**Calculated minimum direct gaps for crystals that contain germanium**

We ran HSE06@PBE calculations in GPAW for 17 crystals that contain germanium, and the table shows the resulting minimum direct gaps. We started from structures that had been relaxed with rev-vdW-DF2. Keep in mind that the mean atomic mass comes from the chemical formula, not from the calculations.

```
crystal	structure	mean atomic mass (u)	minimum direct gap (eV)
GeBiSbTe4	P2_1/m	130.54	0.669
YInGe2Te5	P3m1	109.67	1.140
GeSnPb2S4	Pm	91.75	1.606
GeSnSeS	Pmn2_1	75.59	1.594
Ge4Se3S	P2_1	69.94	1.499
GeSn3S4	Cm	69.62	1.501
GePSe3	C2/m	68.10	1.452
GeSnS2	Pma2	63.86	1.162
Ge2BrN	Pmn2_1	59.79	1.533
Ge4SeS3	Pm	58.21	1.689
SrGeS3	R3m	51.29	0.892
SrGeCl4	P4/nmm	50.34	4.220
ZnGe2O3	P4mm	43.11	2.276
ZnGeO2	Pnma	42.50	2.143
Ge5O6	P2_1/c	41.74	3.044
Mg2GeSnO4	Cm	37.99	2.540
GeF2	P2_12_12_1	36.88	5.590
```

Of all entries, GeBiSbTe4 has the smallest minimum direct gap and GeF2 the largest, at 0.669 eV and 5.590 eV respectively. Crystals with a higher mean atomic mass tend to have a smaller minimum direct gap, though not in every case.

One exception is GeSnPb2S4. Its mean atomic mass is higher than that of SrGeS3 (91.75 u against 51.29 u), yet its minimum direct gap is larger (1.606 eV against 0.892 eV). GeSnSeS and GeSnS2 also go against the tendency: GeSnSeS has the higher mean atomic mass of the two (75.59 u against 63.86 u), yet its minimum direct gap is larger (1.594 eV against 1.162 eV). Similar mean atomic mass does not guarantee similar minimum direct gap: SrGeS3 has 51.29 u and 0.892 eV, while SrGeCl4 has 50.34 u and 4.220 eV.